## Effective electron mass, band gap and effective hole mass of crystals of space group P31m

Below are calculated effective electron mass, band gap and effective hole mass for 11 crystals of space group P31m. Method: r2SCAN, program: GPAW 26.7.0. No calculation is behind the mean atomic mass. It is read off the formula.

```
crystal         electron mass (mₑ)  band gap (eV)  hole mass (mₑ)  mean atomic mass (u)
Mg5ZnO6                       0.35           3.71            1.35                 23.57
Al5GaN6                       0.30           4.40            0.66                 24.06
Al3B3SbP2N3                   0.28           0.90            0.39                 28.26
AlGa5N6                       0.21           2.73            0.49                 38.30
LuY3Al2O9                     0.43           4.71            1.58                 42.64
Lu2Y3AlO9                     1.66           4.99            1.16                 52.51
ZnBe5Cd3Hg3S12                0.21           1.24            0.49                 59.76
GeSn6C5                       0.07           0.42            0.17                 70.41
Ga6SbAs5                      0.06           0.61            0.13                 76.23
Mg5Cd6HgTe6S6                 0.20           0.90            0.37                 81.44
Cd5HgTe6                      0.08           0.90            0.20                127.35
```

As a rule, though with exceptions, the effective electron mass is larger where the effective hole mass is larger. Compare AlGa5N6 and Al3B3SbP2N3: AlGa5N6 has an effective hole mass of 0.49 mₑ and Al3B3SbP2N3 one of 0.39 mₑ, so AlGa5N6 has the larger effective hole mass. Its effective electron mass is smaller, though: 0.21 mₑ for AlGa5N6, 0.28 mₑ for Al3B3SbP2N3. Splitting the table: 3 crystals contain oxygen, and their mean effective electron mass is 0.81 mₑ, against 0.18 mₑ for the remaining ones. Not all of these crystals are necessarily makeable, and these calculations can't settle that. Some exist only on paper.